Here are the maximum zone-centre phonon frequency without LO shift, formation energy and mean nearest-neighbour distance for 9 crystals that contain tin. All values were calculated with PBE, using VASP.

```
crystal	structure	max. phonon at Γ, no LO shift (cm⁻¹)	formation energy (eV/atom)	mean nearest-neighbour distance (Å)
Sr2TiSnO6	I4/m	752.85	-2.68	2.117
SrCaSn2O6	P4/mmm	756.17	-2.12	2.207
ZnSnO2	P4/mmm	158.99	-0.85	2.364
Sn4PbSe5	I4/mmm	138.41	-0.46	3.014
SnPbTeSe	R3m	122.22	-0.42	3.099
ScGe4Sn3	Pm-3m	200.62	0.04	2.878
Ag2AuSn	P3m1	145.05	0.06	2.937
Si7Sn	Pm	487.02	0.07	2.391
SiSnC2	P-4m2	689.56	0.35	1.996
```

Comparing the maximum zone-centre phonon frequency without LO shift with the formation energy, there is no clear relation between them for this set of crystals. The lowest formation energy belongs to Sr2TiSnO6, at −2.68 eV/atom. The highest belongs to SiSnC2, at 0.35 eV/atom.